Band gaps across crystals that contain aluminium

The values in this table are band gaps for 8 crystals that contain aluminium, calculated in GPAW 26.7.0 at the r2SCAN level. Keep in mind that the average atomic mass is simply worked out from the formula and involves no calculation of the crystal.

```
crystal    structure  band gap (eV)  mean atomic mass (u)
AlIn2SbP2      P-3m1           0.00                  73.4
AlGa4Sb5          Cm           0.56                  91.5
Al3Cu3Ru4         Cm           0.00                  67.6
SrAlSiH         P3m1           0.91                  35.9
Al2In3BN6       P3m1           0.95                  41.1
ScAl2InN4       P3m1           2.13                  33.7
Al2CoPt      Heusler           0.00                  77.0
AlAs       NiAs type           0.00                  51.0
```

Crystals with a larger band gap tend to have a lower mean atomic mass, though this is a tendency rather than a strict rule. The trend does not hold everywhere. AlGa4Sb5 has a larger band gap than Al3Cu3Ru4 (0.56 eV vs. 0.00 eV), and still its mean atomic mass (91.5 u) is higher than that of Al3Cu3Ru4 (67.6 u). Averaged over the 3 entries that contain indium, the band gap is 1.03 eV, compared with 0.29 eV for the remaining ones.